## Calculated Young's modulus, bulk modulus and effective electron mass of crystals of three elements

Unnamed-code calculations with PBEsol supplied the Young's modulus, bulk modulus and effective electron mass of the 13 crystals of three elements tabulated below.

| crystal | structure | Young's modulus (GPa) | bulk modulus (GPa) | electron mass (mₑ) |
|---|---|---|---|---|
| HfSnO4 | Cmmm | 248.4 | 206 | 0.3 |
| MnGa2O4 | spinel | 169.8 | 180 | 0.3 |
| Mg4NiO5 | C2/m | 285.6 | 168 | 2.5 |
| YAlN2 | P-6m2 | 143.1 | 153 | 0.1 |
| ScAgO2 | R-3m | 110.3 | 138 | 0.6 |
| MgZnO2 | R3m | 114.9 | 131 | 0.2 |
| AlInP2 | I-42d | 99.3 | 77 | 0.3 |
| KBiO2 | R-3m | 101.3 | 74 | 0.3 |
| Zn4CdS5 | R3m | 78.3 | 74 | 0.2 |
| Mg2SnS3 | Immm | 96.3 | 70 | 0.4 |
| LiScO2 | P4_12_12 | 54.7 | 69 | 0.6 |
| GaIn5P6 | P31m | 88.3 | 69 | 0.1 |
| CsBaI3 | cubic perovskite | 12.5 | 13 | 0.4 |

A higher Young's modulus goes, on the whole, with a higher bulk modulus. Mg2SnS3 runs against this tendency: its Young's modulus of 96.3 GPa is higher than that of Zn4CdS5 (78.3 GPa), yet its bulk modulus, 70 GPa, is lower than the 74 GPa of Zn4CdS5. The 7 crystals that contain oxygen have a mean bulk modulus of 138 GPa. The others average 76 GPa.